PBE calculations in SIESTA give the Fermi velocity and lattice parameter a shown below for 12 crystals of space group Imm2.

```json
[
  {"crystal": "PtRu3", "mean Fermi velocity (×10⁵ m/s)": 3.72, "a (Å)": 2.747},
  {"crystal": "VNiPt", "mean Fermi velocity (×10⁵ m/s)": 3.49, "a (Å)": 2.688},
  {"crystal": "Nb2SnS", "mean Fermi velocity (×10⁵ m/s)": 3.24, "a (Å)": 3.400},
  {"crystal": "IrRu3", "mean Fermi velocity (×10⁵ m/s)": 5.78, "a (Å)": 2.730},
  {"crystal": "WMoN2", "mean Fermi velocity (×10⁵ m/s)": 5.81, "a (Å)": 2.875},
  {"crystal": "HfMoP2", "mean Fermi velocity (×10⁵ m/s)": 3.09, "a (Å)": 3.269},
  {"crystal": "VMoN2", "mean Fermi velocity (×10⁵ m/s)": 3.90, "a (Å)": 2.822},
  {"crystal": "NiPtMo", "mean Fermi velocity (×10⁵ m/s)": 4.07, "a (Å)": 2.728},
  {"crystal": "NbMoN2", "mean Fermi velocity (×10⁵ m/s)": 4.75, "a (Å)": 2.926},
  {"crystal": "TiNiPt", "mean Fermi velocity (×10⁵ m/s)": 3.06, "a (Å)": 2.864},
  {"crystal": "NbNiPt", "mean Fermi velocity (×10⁵ m/s)": 4.34, "a (Å)": 2.808},
  {"crystal": "CrCoCu", "mean Fermi velocity (×10⁵ m/s)": 2.39, "a (Å)": 2.517}
]
```

With 5.81 ×10⁵ m/s, WMoN2 tops the table in Fermi velocity. At the bottom is CrCoCu, with 2.39 ×10⁵ m/s. No clear link between the lattice parameter a and the Fermi velocity appears here.

Mean Fermi velocity: 4.82 ×10⁵ m/s for the 3 crystals that contain nitrogen, 3.69 ×10⁵ m/s for the others. The lattice parameter a of IrRu3 (2.730 Å) is close to that of NiPtMo (2.728 Å), while the Fermi velocities differ clearly (5.78 ×10⁵ m/s and 4.07 ×10⁵ m/s).